Crystals of space group P3m1: volumes per atom

Calculations with PBEsol in VASP gave volumes per atom for 13 crystals of space group P3m1. The results are listed below. The mean atomic mass comes from the formula, not from the calculations.

| crystal | volume per atom (Å³) | mean atomic mass (u) |
|---|---|---|
| Zr3HfCN3 | 11.93 | 63.3 |
| FeNi2Ir3 | 12.42 | 125.0 |
| AlIn4BN6 | 13.12 | 48.4 |
| Al2GaAsN2 | 13.75 | 37.8 |
| TaSiSnC | 16.43 | 84.9 |
| HfTa5Ge3C3 | 16.85 | 111.4 |
| TiNb | 17.28 | 70.4 |
| SnPb3C4 | 17.65 | 98.5 |
| SiGe2Sn3C2 | 19.45 | 69.2 |
| Cu3Au3Sn5Sb | 20.49 | 124.7 |
| Tl2Pt4P3I3 | 22.94 | 138.6 |
| Cd5Hg3SeS7 | 25.49 | 91.7 |
| Ca4SbAsSe | 32.15 | 62.3 |

Ca4SbAsSe has the largest volume per atom in the table, 32.15 Å³. The smallest volume per atom belongs to Zr3HfCN3, with 11.93 Å³. Sorting by mean atomic mass gives no clear order in the volume per atom. Zr3HfCN3 and Ca4SbAsSe have nearly the same mean atomic mass, 63.3 u and 62.3 u. Their volume per atom differs clearly: 11.93 Å³ against 32.15 Å³.